## Crystals of four elements: volume per atom, band gap, minimum optical phonon frequency and bulk modulus

Each row is one of 14 crystals of four elements. The columns give the volume per atom, band gap, minimum optical phonon frequency and bulk modulus. These were calculated in VASP 6.6.1 with PBEsol.

```json
[
  {"crystal": "BaSrPb2O6 (Fm-3m)", "volume per atom (Å³)": 15.502, "band gap (eV)": 0.0, "min. optical phonon at Γ (cm⁻¹)": -190, "bulk modulus (GPa)": 119.57},
  {"crystal": "SrCaZr2O6 (Cmmm)", "volume per atom (Å³)": 13.424, "band gap (eV)": 3.2, "min. optical phonon at Γ (cm⁻¹)": -118, "bulk modulus (GPa)": 156.70},
  {"crystal": "GaIn2Sb2P (Imm2)", "volume per atom (Å³)": 29.317, "band gap (eV)": 0.0, "min. optical phonon at Γ (cm⁻¹)": 33, "bulk modulus (GPa)": 51.53},
  {"crystal": "AlCd2AgSe4 (I-42m)", "volume per atom (Å³)": 26.134, "band gap (eV)": 0.7, "min. optical phonon at Γ (cm⁻¹)": 33, "bulk modulus (GPa)": 56.62},
  {"crystal": "Al2Ga2InSb5 (Imm2)", "volume per atom (Å³)": 30.035, "band gap (eV)": 0.3, "min. optical phonon at Γ (cm⁻¹)": 38, "bulk modulus (GPa)": 50.52},
  {"crystal": "Mg2Zn2Te3S (Cm)", "volume per atom (Å³)": 27.838, "band gap (eV)": 1.1, "min. optical phonon at Γ (cm⁻¹)": 39, "bulk modulus (GPa)": 46.66},
  {"crystal": "ZnCdSnO4 (Pmma)", "volume per atom (Å³)": 12.886, "band gap (eV)": 0.5, "min. optical phonon at Γ (cm⁻¹)": 44, "bulk modulus (GPa)": 146.15},
  {"crystal": "Al2GaSb2As (P3m1)", "volume per atom (Å³)": 27.147, "band gap (eV)": 0.0, "min. optical phonon at Γ (cm⁻¹)": 44, "bulk modulus (GPa)": 56.26},
  {"crystal": "NaCo2AgO4 (C2/m)", "volume per atom (Å³)": 9.821, "band gap (eV)": 0.4, "min. optical phonon at Γ (cm⁻¹)": 50, "bulk modulus (GPa)": 158.81},
  {"crystal": "MgZn2BeS4 (R3m)", "volume per atom (Å³)": 18.730, "band gap (eV)": 2.6, "min. optical phonon at Γ (cm⁻¹)": 52, "bulk modulus (GPa)": 75.23},
  {"crystal": "Mg2BeCdS4 (Cm)", "volume per atom (Å³)": 20.730, "band gap (eV)": 2.5, "min. optical phonon at Γ (cm⁻¹)": 55, "bulk modulus (GPa)": 64.40},
  {"crystal": "ZnIn4CdO8 (F-43m)", "volume per atom (Å³)": 13.359, "band gap (eV)": 1.1, "min. optical phonon at Γ (cm⁻¹)": 77, "bulk modulus (GPa)": 144.49},
  {"crystal": "LiMgAgSn (F-43m)", "volume per atom (Å³)": 18.304, "band gap (eV)": 0.0, "min. optical phonon at Γ (cm⁻¹)": 115, "bulk modulus (GPa)": 59.08},
  {"crystal": "ZrHfCO (P3m1)", "volume per atom (Å³)": 12.086, "band gap (eV)": 0.0, "min. optical phonon at Γ (cm⁻¹)": 159, "bulk modulus (GPa)": 220.79}
]
```

The bulk modulus and the volume per atom tend to move in opposite directions. A higher bulk modulus mostly goes with a smaller volume per atom. One exception is SrCaZr2O6. It has a higher bulk modulus than ZnCdSnO4 (156.70 GPa against 146.15 GPa), but a larger volume per atom (13.424 Å³ against 12.886 Å³). The largest value of the bulk modulus is 220.79 GPa, for ZrHfCO. The smallest is 46.66 GPa, for Mg2Zn2Te3S. Mean bulk modulus of the 6 crystals that contain oxygen: 157.75 GPa. Mean bulk modulus of the others: 57.54 GPa. In the table, a negative phonon frequency stands for an imaginary frequency. An imaginary frequency means that the structure is not stable in this form.